Computed values: Poisson's ratio and density of crystals that contain copper

The table covers 14 crystals that contain copper. Its columns give the Poisson's ratio and density. Every value comes from a calculation with EAM in LAMMPS 22 Jul 2025.

| crystal | structure | Poisson's ratio | density (g/cm³) |
|---|---|---|---|
| NiCu2Ag | P2/m | 0.407 | 9.1 |
| Cu3Au | Cu3Au type | 0.392 | 12.2 |
| Cu4Ag3Pt | Pmm2 | 0.369 | 11.2 |
| NiCu7Ag2Pt2 | Pmmm | 0.360 | 11.9 |
| Cu3AgPt | Cm | 0.358 | 12.3 |
| CoCuAg2 | P2/m | 0.357 | 9.6 |
| TiCu6W | Pmm2 | 0.334 | 9.6 |
| Ni2Cu7 | P-31m | 0.332 | 8.9 |
| Al5Cu | C2/m | 0.332 | 3.5 |
| Ni3Cu4 | I4/mmm | 0.325 | 8.8 |
| CoNiCu2 | P3m1 | 0.314 | 8.8 |
| CoCu2 | I4/mmm | 0.308 | 8.9 |
| CoNi2Cu | R-3m | 0.299 | 8.9 |
| CoNiCu2 | Pmm2 | 0.294 | 8.9 |

The density tends to follow the Poisson's ratio. It is mostly higher where the Poisson's ratio is higher. Al5Cu and CoNi2Cu break the tendency. With 0.332, the Poisson's ratio of Al5Cu is higher than the 0.299 of CoNi2Cu. Its density, 3.5 g/cm³, is lower than the 8.9 g/cm³ of CoNi2Cu. In Poisson's ratio, NiCu2Ag leads the table with 0.407. CoNiCu2 (Pmm2) comes last with 0.294.